Calculated minimum direct gap and ionisation energy of films with (100) faces

Each row of the table is one of 14 films with (100) faces. The columns give the minimum direct gap and ionisation energy. All entries were obtained with LDA in SIESTA.

```
crystal,crystal structure,film,minimum direct gap (eV),ionisation energy (eV)
BaZnAsF(100),P4/nmm,6.3 Å,0.98,3.48
SrCu2S2(100),I4/mmm,11.2 Å,0.42,3.89
GeSn(100),Pmna,"8.6 Å, H-capped",0.77,4.52
Y3P3Se2O10(100),–,"10 Å, Se at the surface",1.73,4.59
Pb2SeS(100),P4/nmm,8.6 Å,1.07,4.69
Y3P3S2O10(100),–,"10 Å, S at the surface",2.62,5.36
Al2Ga2InP5(100),Imm2,3.9 Å,1.79,5.46
ZrHfO4(100),Pmmn,3.5 Å,3.65,6.19
Sr2TiSnO6(100),I4/m,11.1 Å,2.67,6.32
HfTiO4(100),I-4m2,9.7 Å,2.64,6.58
Ga2O3(100),C2/m,6.0 Å,2.28,7.39
TiO2(100),rutile,9.2 Å,2.36,7.84
SnSiO4(100),P-42_1m,4.4 Å,2.66,8.16
GeO2(100),rutile,6.7 Å,2.23,8.57
```

ZrHfO4(100) has the largest minimum direct gap of the table, 3.65 eV. SrCu2S2(100) has the smallest, 0.42 eV. Where the ionisation energy is higher, the minimum direct gap is mostly larger too.

GeO2(100) and ZrHfO4(100) go against this tendency. GeO2(100) has the higher ionisation energy, 8.57 eV against 6.19 eV. Yet its minimum direct gap is smaller, 2.23 eV against 3.65 eV. A further exception involves TiO2(100) and Sr2TiSnO6(100). The ionisation energy is 7.84 eV for TiO2(100) and 6.32 eV for Sr2TiSnO6(100). So TiO2(100) has the higher ionisation energy. Its minimum direct gap of 2.36 eV is nevertheless smaller than the 2.67 eV of Sr2TiSnO6(100). Split the table into the 9 crystals that contain oxygen and the others. The mean minimum direct gap is 2.54 eV in the first group. It is 1.01 eV in the second.